## Results table: density and mean nearest-neighbour distance of crystals that contain gallium

Below are 16 crystals that contain gallium with their density and mean nearest-neighbour distance, as calculated using UPET 0.3.1 with PET-OMat-S. Mean atomic mass in the table comes from the chemical formula, not from the calculations.

| crystal | structure | density (g/cm³) | mean atomic mass (u) | mean nearest-neighbour distance (Å) |
|---|---|---|---|---|
| GaIn2Sb3 | Pm | 5.36 | 111 | 2.7734 |
| GaInSb2 | P3m1 | 5.33 | 107 | 2.7466 |
| HfTiGa4 | Pmmm | 8.17 | 84 | 2.6399 |
| Ga3In2As5 | C2 | 5.19 | 81 | 2.5312 |
| GaNi6Bi | Pmm2 | 10.33 | 79 | 2.5288 |
| Al2Ga2BiAs3 | Pm | 5.00 | 78 | 2.5244 |
| Ga2In2AsP3 | Amm2 | 4.59 | 67 | 2.4637 |
| Ga6As3P2N | P3m1 | 4.79 | 60 | 2.3218 |
| V3Ga | Cmmm | 6.66 | 56 | 2.5972 |
| Al2Ga4As3P3 | Pm | 4.05 | 54 | 2.4079 |
| AlGaAsP | P3m1 | 3.78 | 51 | 2.4207 |
| K2Mg3Ga3 | R3m | 3.12 | 45 | 3.1009 |
| AlGa2N3 | C2/m | 6.19 | 35 | 2.0821 |
| NaGaP2S7 | C2 | 2.25 | 34 | 2.1783 |
| Sc2Ga3BN6 | Cm | 4.77 | 33 | 1.8611 |
| GaPO4 | I-4 | 2.91 | 27 | 1.5969 |

The highest density in the table belongs to GaNi6Bi (10.33 g/cm³), the lowest to NaGaP2S7 (2.25 g/cm³). Crystals with a higher mean atomic mass mostly have a higher density as well, though not in every case. Compare Ga2In2AsP3 with AlGa2N3. The mean atomic mass of Ga2In2AsP3 is higher (67 u against 35 u), yet its density (4.59 g/cm³) is lower than that of AlGa2N3 (6.19 g/cm³). Ga2In2AsP3 is less dense than AlGa2N3 even though its atoms are heavier. The reason is that they take up more room: 24.299 Å³ per atom against 9.326 Å³. Mean density: 3.73 g/cm³ for the 6 crystals that contain phosphorus, 6.01 g/cm³ for all others.